# Table of densities for crystals that contain thallium

Listed are 9 crystals that contain thallium with their densities, as calculated in the unnamed code with HSE06. Unlike the other columns, the mean atomic mass followed directly from the formula.

\begin{tabular}{lrr}
\hline
crystal & density (g/cm³) & mean atomic mass (u) \\
\hline
Cs4TlCl5 (I4) & 3.6 & 91 \\
AlTlCu2SeS3 (P1) & 5.2 & 67 \\
TlCu2BSe4 (I-4) & 6.4 & 82 \\
ZnTlAsSe (R3m) & 6.5 & 106 \\
TlAgSe2 (I-42d) & 6.7 & 118 \\
TlCuTe2 (I-42d) & 6.9 & 131 \\
Ba2TlRuO6 (Fm-3m) & 7.8 & 68 \\
NbTlO4 (P2/c) & 7.9 & 60 \\
Tl4Bi3Sb (I4/mmm) & 10.5 & 196 \\
\hline
\end{tabular}

Across these crystals, the density showed no clear dependence on the mean atomic mass. The highest density was found for Tl4Bi3Sb, at 10.5 g/cm³. The lowest density was that of Cs4TlCl5, at 3.6 g/cm³.